# Net spin moments per atom across crystals of four elements

This screening covered 11 crystals of four elements. Their net spin moments per atom were computed with LDA in GPAW 26.7.0 and are collected in the table. Before these calculations, all structures were relaxed with a different method, PBEsol. Mean atomic masses were not computed in this study but derived from the formulas.

```
crystal	structure	net moment per atom (μB)	mean atomic mass (u)
FeCoPdPt	Pmmm	1.350	104.1
MnFe2Ni5Pt4	Pmmm	1.142	103.4
MnFe2Pd5Pt4	Pmmm	1.044	123.3
ZnCo3PdPt3	P4mm	0.816	116.7
CoNi2Cu2Rh	Pmm2	0.544	67.7
FeCoNi2B2	Fmm2	0.329	42.3
KTiPBr	R3m	0.247	49.5
CaRu2GeO6	Fm-3m	0.220	41.1
Sr2TiMoO6	I4/m	0.000	41.5
Mn2CuAsSe4	Cm	0.000	70.5
LiMnTeSe	Cm	0.000	67.1
```

With almost equal mean atomic mass, 67.7 u for CoNi2Cu2Rh and 67.1 u for LiMnTeSe, the two crystals still differ clearly in net spin moment per atom: 0.544 μB and 0.000 μB. Crystals with a higher mean atomic mass tend to have a larger net spin moment per atom as well, though not without exceptions. The trend has exceptions. Mn2CuAsSe4 has a higher mean atomic mass than FeCoNi2B2 (70.5 u against 42.3 u), yet its net spin moment per atom, 0.000 μB, is smaller than that of FeCoNi2B2, 0.329 μB. The 4 crystals that contain platinum have a mean net spin moment per atom of 1.088 μB, compared with 0.191 μB for the rest.